For 11 crystals that contain oxygen, the volume per atom and density are given in the following table. The values were obtained from calculations with MACE-MPA-0+D3(BJ) in MACE 0.3.16. The column of mean atomic mass was not produced by the calculations. It is simply worked out from the formula. Calculations of this kind do not show whether all of these crystals can be made. Some of them exist only on paper.

| crystal | mean atomic mass (u) | volume per atom (Å³) | density (g/cm³) |
|---|---|---|---|
| BaSrNb4O12 (P2/m) | 43.8 | 15.32 | 4.75 |
| Na4SnO3 (Cc) | 32.3 | 16.40 | 3.27 |
| Bi4S3O3 (C2) | 98.0 | 20.06 | 8.11 |
| Sr2TiSnO6 (I4/m) | 43.8 | 12.66 | 5.74 |
| Y2Bi3SbBr2O8 (I4mm) | 75.9 | 16.91 | 7.45 |
| Sr2ScNbO6 (I4/m) | 40.9 | 13.29 | 5.11 |
| BaNaZrBiO6 (F-43m) | 55.7 | 14.80 | 6.25 |
| CaZrO3 (I4/mcm) | 35.9 | 13.43 | 4.43 |
| CdSnO3 (R32) | 55.8 | 13.10 | 7.08 |
| BaSrSb4O12 (P2/m) | 50.2 | 15.34 | 5.44 |
| SiGeO4 (Pc) | 27.5 | 15.21 | 3.00 |

A higher mean atomic mass mostly goes with a higher density in this table, but not in every case. An exception to this tendency is formed by BaSrNb4O12 and Sr2ScNbO6. The mean atomic mass of BaSrNb4O12 is higher (43.8 u against 40.9 u), yet its density (4.75 g/cm³) is lower than that of Sr2ScNbO6 (5.11 g/cm³). In BaSrNb4O12 the atoms are heavier than in Sr2ScNbO6, yet the density is lower. This is because the volume per atom of BaSrNb4O12, 15.32 Å³, is greater than that of Sr2ScNbO6, 13.29 Å³. When the mean density is taken separately, 7.27 g/cm³ is obtained for the 3 crystals that contain bismuth and 4.85 g/cm³ for the others. Of all crystals in the table, Bi4S3O3 has the highest density, 8.11 g/cm³, while SiGeO4 has the lowest density, 3.00 g/cm³.